Fluorine-doped crystals: maximum gap near the Fermi level, change in volume per atom and substitution energy

The table below lists the maximum gap near the Fermi level, change in volume per atom and substitution energy of 8 fluorine-doped crystals, calculated with LDA in VASP.

```
crystal  crystal structure                                                              defect  max. gap near the Fermi level (eV)  change in volume (%)  substitution energy (eV)
FeH2SO5               C2/c                                           F-doped, cell of 36 atoms                                 0.4                 -4.12                      1.20
WO3                 P4/nmm  F-doped, −0.8% biaxial strain in the (001) plane, cell of 32 atoms                                 0.6                 -0.30                     -0.98
Zr3HfO8               Pmm2                                           F-doped, cell of 24 atoms                                 3.9                  0.04                      1.54
La3YO6                P3m1                                           F-doped, cell of 30 atoms                                 3.4                  0.25                      0.93
MgSiO3                C2/m                                           F-doped, cell of 30 atoms                                 3.6                  1.80                      2.91
BaSnO3    cubic perovskite                                           F-doped, cell of 40 atoms                                 0.8                  2.11                     -0.23
Si2N2O              Cmc2_1                                           F-doped, cell of 30 atoms                                 4.0                  2.23                      4.00
Rb3TaO8              I-42m                                           F-doped, cell of 24 atoms                                 2.7                  5.32                     -1.90
```

Of all the crystals listed, F-doped Si2N2O comes out with the highest substitution energy (4.00 eV), while F-doped Rb3TaO8 has the lowest (-1.90 eV). A higher substitution energy tends to come with a larger maximum gap near the Fermi level in this table. F-doped FeH2SO5 and F-doped Rb3TaO8 go against this: F-doped FeH2SO5 has a substitution energy of 1.20 eV and F-doped Rb3TaO8 one of -1.90 eV, but the maximum gap near the Fermi level is 0.4 eV for F-doped FeH2SO5 and 2.7 eV for F-doped Rb3TaO8, so that of F-doped FeH2SO5 is smaller.